This table holds the surface energy and mean nearest-neighbour distance of 7 films with (001) faces. The numbers come from rigid-ion Morse calculations run in LAMMPS.

\begin{tabular}{lrrrr}
\hline
crystal & crystal structure & film & surface energy (J/m²) & mean nearest-neighbour distance (Å) \\
\hline
MgZnO2(001) & I4\_1/amd & 6.4 Å & 1.1 & 2.0852 \\
ZrTiO4(001) & P2/c & 5.1 Å & 1.4 & 1.9376 \\
MgZn2O3(001) & Immm & 18.0 Å & 2.0 & 2.0593 \\
ZrO2(001) & P2\_1/c & 5.3 Å & 2.2 & 2.0320 \\
Al4SiO8(001) & C2/m & 7.4 Å & 2.4 & 1.7387 \\
GeO2(001) & rutile & 7.3 Å & 2.7 & 1.7819 \\
GeSnO4(001) & P-42\_1m & 12.2 Å & 2.8 & 1.8882 \\
\hline
\end{tabular}

Crystals with a higher surface energy tend to have a smaller mean nearest-neighbour distance. Take GeSnO4(001) and Al4SiO8(001). The surface energy of GeSnO4(001) is higher (2.8 J/m² vs. 2.4 J/m²), but its mean nearest-neighbour distance is larger (1.8882 Å vs. 1.7387 Å). This goes against the trend. The mean nearest-neighbour distance is largest for MgZnO2(001) (2.0852 Å) and smallest for Al4SiO8(001) (1.7387 Å).